## A table of maximum shift of a host atom and outward shift of the neighbours for point defects in crystals that contain aluminium

The values in the table are the maximum shift of a host atom and outward shift of the neighbours of 12 point defects in crystals that contain aluminium, each calculated with PET-OMat-S in UPET.

| crystal | crystal structure | defect | max. shift of a host atom (Å) | mean outward shift of neighbours (Å) |
|---|---|---|---|---|
| TiAl10Mo | P312 | Al vacancy (site 3 of 5), cell of 35 atoms | 0.12 | −0.033 |
| MnAlCu2 | Heusler | Al-on-Cu antisite, cell of 32 atoms | 0.09 | 0.059 |
| AlIn6Sb7 | R3 | Al-on-In antisite (site 2 of 2), cell of 42 atoms | 0.14 | −0.135 |
| ScAl5N6 | R3 | N vacancy (site 1 of 4), cell of 23 atoms | 0.02 | −0.009 |
| AlGaIn2O6 | P-6m2 | Ga-on-In antisite, cell of 30 atoms | 0.13 | −0.128 |
| Ti4AlMo2Sn | R-3m | Sn-on-Mo antisite, cell of 32 atoms | 0.11 | 0.054 |
| LaScAl2O6 | Imm2 | Sc-on-La antisite, cell of 40 atoms | 0.37 | −0.214 |
| Al2Ga3SbAs4 | R3m | Al vacancy (next to 4 As), cell of 29 atoms | 0.21 | −0.112 |
| Al2GaAs3 | P3m1 | As vacancy (next to 3 Al and 1 Ga), cell of 23 atoms | 0.56 | −0.146 |
| Sc3AlInN5 | R3m | Al-on-Sc antisite (site 3 of 3), cell of 30 atoms | 0.12 | −0.090 |
| Al5CuWMo | P4/mmm | W-on-Al antisite (next to 8 Al and 4 W), cell of 32 atoms | 0.03 | 0.008 |
| Al2NiAgRu | I4mm | Ni-on-Ru antisite, cell of 25 atoms | 0.08 | −0.022 |

Crystals with a larger outward shift of the neighbours mostly had a smaller maximum shift of a host atom. One exception was the Al-on-Cu antisite in MnAlCu2 compared with the N vacancy in ScAl5N6. Its outward shift of the neighbours was larger, at 0.059 Å versus −0.009 Å, but its maximum shift of a host atom, at 0.09 Å, was larger than the 0.02 Å of the N vacancy in ScAl5N6. The comparison of the Sn-on-Mo antisite in Ti4AlMo2Sn with the Ni-on-Ru antisite in Al2NiAgRu turned up a further case. The outward shift of the neighbours of the Sn-on-Mo antisite in Ti4AlMo2Sn was larger (0.054 Å versus −0.022 Å), and yet the maximum shift of a host atom of the Sn-on-Mo antisite in Ti4AlMo2Sn was larger (0.11 Å versus 0.08 Å).